## Electron affinity and minimum direct gap across films that contain gallium

For 10 films that contain gallium I calculated the electron affinity and minimum direct gap with PBE, using GPAW. The results are in the table below. Before these calculations, the structures had been relaxed with PBEsol.

| crystal | crystal structure | film | electron affinity (eV) | minimum direct gap (eV) |
|---|---|---|---|---|
| Ga2InAs3(110) | Cmc2_1 | 4.0 Å | 3.493 | 2.034 |
| AlGa2P3(100) | Imm2 | 7.7 Å | 4.131 | 1.561 |
| Al2GaSb3(11-20) | P3m1 | 10.9 Å | 4.043 | 0.899 |
| GaP(11-20) | wurtzite | 5.7 Å | 4.480 | 1.507 |
| Ga2AsN(010) | Cm | 10.7 Å | 3.913 | 1.436 |
| AlGaSbAs(11-20) | P3m1 | 8.4 Å | 3.855 | 1.258 |
| Ga2O3(10-11) | R-3c | 4.1 Å | 4.676 | 2.399 |
| GaAlAs2(010) | Cm | 10.1 Å | 4.235 | 1.254 |
| GaSb(110) | zinc blende | 4.3 Å | 3.593 | 1.398 |
| Ga2InAs2P(100) | I-4m2 | 8.1 Å | 3.992 | 1.067 |

Of all entries, Ga2O3(10-11) has the largest electron affinity, at 4.676 eV, and Ga2InAs3(110) has the smallest, at 3.493 eV. In this set, electron affinity and minimum direct gap do not seem to be related in any clear way.